Crystals of three elements and their calculated volume per atom and density

Calculations with PET-OMAD-S in UPET provide the volume per atom and density of the 10 crystals of three elements compiled below. Mean atomic masses were determined from the formulas and are not computed results.

```
crystal   structure  mean atomic mass (u)  volume per atom (Å³)  density (g/cm³)
NbBO4      I4_1/amd                  28.0                   8.8              5.2
Ga2In5N7        R3m                  58.0                  14.3              6.7
Zr2CN         P-6m2                  52.1                  12.2              7.1
ScTaO4         Cmmm                  48.3                  11.8              6.8
AgHgI2         P3m1                 140.6                  38.4              6.1
Si5Ge2C       P-42m                  37.2                  17.7              3.5
ScAlAg2     Heusler                  71.9                  17.2              6.9
Hg2TeSe       P-4m2                 151.9                  31.7              8.0
Ga3InP4        P3m1                  56.0                  21.4              4.3
Cs6BrCl5       Cmmm                  87.9                  34.3              4.3
```

With 38.4 Å³, AgHgI2 shows the largest volume per atom of the crystals listed, whereas NbBO4 shows the smallest volume per atom, 8.8 Å³. The data show a tendency for the mean atomic mass to be higher in crystals whose volume per atom is larger. The tendency does not hold for Si5Ge2C relative to Ga2In5N7: with 17.7 Å³ against 14.3 Å³, Si5Ge2C has the larger volume per atom, but its mean atomic mass of 37.2 u is lower than that of Ga2In5N7, 58.0 u.